### Computed volume per atom and density of states near the Fermi level for a set of crystals that contain ruthenium

For 9 crystals that contain ruthenium, the volume per atom and density of states near the Fermi level were calculated with r2SCAN using VASP 6.6.1, and the results are collected in the following table.

```
crystal,volume per atom (Å³),DOS within 0.2 eV of the Fermi level (states/eV per atom)
TaRu2 (cubic Laves),15.3,1.15
Ti2RuMo2 (I4/mmm),15.2,0.48
RuRe3 (P2_1/m),14.5,0.82
Pd3Pt2RuSi3 (Pm),14.5,0.39
Nb2Ru3MoSi3 (Amm2),14.5,0.65
LuRu3C (Pm-3m),13.9,0.56
KRu2BiO6 (P4/mmm),12.1,0.44
Co6PdRu (Pmm2),11.8,0.86
Fe7Ru (P-6m2),10.4,1.10
```

The volume per atom and the density of states near the Fermi level do not appear to be related in any consistent way for these crystals. TaRu2 and Ti2RuMo2 have almost the same volume per atom, 15.3 Å³ and 15.2 Å³, yet their values of the density of states near the Fermi level differ clearly, at 1.15 states/eV per atom and 0.48 states/eV per atom. The density of states near the Fermi level ranges from 0.39 states/eV per atom for Pd3Pt2RuSi3 to 1.15 states/eV per atom for TaRu2.